Tabulated are calculated formation energy, density and volume per atom (AM05, SIESTA) for 11 crystals that contain aluminium. The column of mean atomic mass follows directly from each formula.

```
crystal	structure	formation energy (eV/atom)	density (g/cm³)	mean atomic mass (u)	volume per atom (Å³)
AlSb	wurtzite	-0.098	4.2	74.37	29.68
Al5GaSb2As4	P1	-0.292	4.1	62.32	25.14
Al6GaSbAs6	Cm	-0.353	3.9	57.35	24.13
AlIn3Au2	Cmmm	-0.206	9.6	127.56	21.98
LaAl3Au	I4mm	-0.624	6.8	83.37	20.46
Y2AlNi2	Immm	-0.501	5.9	64.44	18.16
AlIn3Ni2	Cmmm	-0.082	7.5	81.47	18.10
Al6Ni3PtRh2	Pmm2	-0.842	8.1	61.57	12.69
Al3GaH12	R-3m	0.056	1.4	10.17	12.11
LuSc2AlN4	I-4m2	-1.820	6.5	43.49	11.12
AlBN2	Pmc2_1	-1.258	3.4	16.45	8.09
```

The density is highest for AlIn3Au2, at 9.6 g/cm³, and lowest for Al3GaH12, at 1.4 g/cm³. Where the mean atomic mass is higher, the density is usually higher too. The trend does not hold for AlSb and Al6Ni3PtRh2: with a higher mean atomic mass (74.37 u against 61.57 u), AlSb has a lower density (4.2 g/cm³ against 8.1 g/cm³). AlSb has heavier atoms than Al6Ni3PtRh2, yet a lower density. The reason is its volume per atom of 29.68 Å³, compared with 12.69 Å³. Crystals that contain gallium (3 in total) average 3.1 g/cm³ in density, the others 6.5 g/cm³.